**Computed mean nearest-neighbour distance and maximum zone-centre phonon frequency without LO shift in crystals that contain germanium**

For this exercise I calculated the mean nearest-neighbour distance and maximum zone-centre phonon frequency without LO shift of 9 crystals that contain germanium with MACE-MPA-0, running MACE 0.3.16, and collected the results in the table below. The mean atomic mass in the table is not a result of the calculations. It follows from the formula alone.

```
crystal       structure  mean nearest-neighbour distance (Å)  max. phonon at Γ, no LO shift (cm⁻¹)  mean atomic mass (u)
GePb2C             P3m1                               2.4421                                442.73                   125
Hf2SiGe            Pmmm                               2.7222                                292.87                   114
CuGe3Te4           Cmmm                               2.9034                                162.59                    99
W2Mo2Si5Ge3          Pm                               2.6114                                363.71                    76
Cu2GeSe3             Cm                               2.3942                                240.72                    73
ZrPtGe3S7          I4mm                               2.4032                                427.85                    61
WGeO5              Amm2                               1.8902                                818.85                    48
Ni3Si4Ge             R3                               2.4550                                316.01                    45
Mg2Cu2SiGeO8       Imm2                               1.8221                                759.15                    29
```

The highest maximum zone-centre phonon frequency without LO shift in the table belongs to WGeO5 (818.85 cm⁻¹), the lowest to CuGe3Te4 (162.59 cm⁻¹). Crystals with a higher maximum zone-centre phonon frequency without LO shift mostly have a smaller mean nearest-neighbour distance. Not every pair fits. The mean nearest-neighbour distance of W2Mo2Si5Ge3 is larger than that of Cu2GeSe3 (2.6114 Å against 2.3942 Å), although the maximum zone-centre phonon frequency without LO shift of W2Mo2Si5Ge3 is higher (363.71 cm⁻¹ against 240.72 cm⁻¹).